This data set lists the ionisation energy, electron affinity and mean nearest-neighbour distance of 8 films that contain tantalum, all calculated with PBE in VASP 6.6.1.

| crystal | crystal structure | film | ionisation energy (eV) | electron affinity (eV) | mean nearest-neighbour distance (Å) |
|---|---|---|---|---|---|
| TaAs(100) | I4_1md | 3.5 Å | 4.903 | 4.78 | 2.5405 |
| Ba2TaBiO6(010) | C2/m | 6.1 Å | 5.200 | 2.27 | 2.1174 |
| Ta2O5(010) | Cmmm | 13.1 Å | 5.603 | 4.64 | 1.9431 |
| LiTaO3(0001) | R-3 | 14.5 Å | 6.712 | 2.29 | 1.9613 |
| MgTa2O6(001) | P4_2/mnm | 18.5 Å | 7.479 | 4.73 | 1.9510 |
| Li2TaNbO6(11-20) | R-3 | 5.2 Å | 6.645 | 3.02 | 1.8833 |
| Ta2Nb3N5(100) | C2 | 5.2 Å | 3.359 | 3.21 | 2.0773 |
| LaTi2TaO8(100) | I-4m2 | 7.1 Å | 6.808 | 3.70 | 1.8769 |

The mean nearest-neighbour distance and the ionisation energy tend to run in opposite directions here: a larger mean nearest-neighbour distance usually comes with a lower ionisation energy. LiTaO3(0001) and Ta2O5(010) go against this tendency. The mean nearest-neighbour distance of LiTaO3(0001) (1.9613 Å) is larger than that of Ta2O5(010) (1.9431 Å), yet its ionisation energy (6.712 eV) is higher than the ionisation energy of Ta2O5(010) (5.603 eV).

TaAs(100) has the largest mean nearest-neighbour distance in this set, 2.5405 Å, while LaTi2TaO8(100) has the smallest, 1.8769 Å. Ta2O5(010) and MgTa2O6(001) are a useful pair to compare. Their mean nearest-neighbour distance is nearly equal, 1.9431 Å and 1.9510 Å, while the ionisation energy differs clearly, 5.603 eV and 7.479 eV.